**Calculated mean nearest-neighbour distance and band gap of crystals that contain silicon**

For 9 crystals that contain silicon, we report the mean nearest-neighbour distance and band gap as obtained from calculations with PBE+D3, run in CP2K 2026.2. The mean atomic mass listed here follows from the formula and is therefore independent of the calculations.

| crystal | structure | mean nearest-neighbour distance (Å) | mean atomic mass (u) | band gap (eV) |
|---|---|---|---|---|
| Si3Ge8C | Pm | 2.297 | 56 | 0.000 |
| BaSiGe | R3m | 2.826 | 79 | 0.000 |
| CaSi | Cmcm | 2.748 | 34 | 0.000 |
| BaAlSiH | P3m1 | 2.146 | 48 | 0.819 |
| Si3Bi2O9 | P6_3/m | 1.716 | 46 | 3.230 |
| Si3Sb2O9 | P6_3/m | 1.695 | 34 | 3.926 |
| Si3N4 | P6_3/m | 1.741 | 20 | 4.176 |
| Si2GeO6 | C222 | 1.635 | 25 | 4.451 |
| Si3As2O9 | P6_3/m | 1.665 | 27 | 4.729 |

As a rule, though not without exceptions, the crystals whose mean nearest-neighbour distance is larger are those whose band gap is smaller. An example that runs the other way is Si3N4, whose mean nearest-neighbour distance of 1.741 Å is larger than the 1.716 Å of Si3Bi2O9, while its band gap, 4.176 eV, is larger than the 3.230 eV found for Si3Bi2O9. Among the crystals listed, the largest mean nearest-neighbour distance belongs to BaSiGe (2.826 Å) and the smallest mean nearest-neighbour distance to Si2GeO6 (1.635 Å). In the series Si3As2O9 1.665 Å, Si3Sb2O9 1.695 Å, Si3Bi2O9 1.716 Å, where only one element changes as it moves down its group, the mean nearest-neighbour distance rises at every step.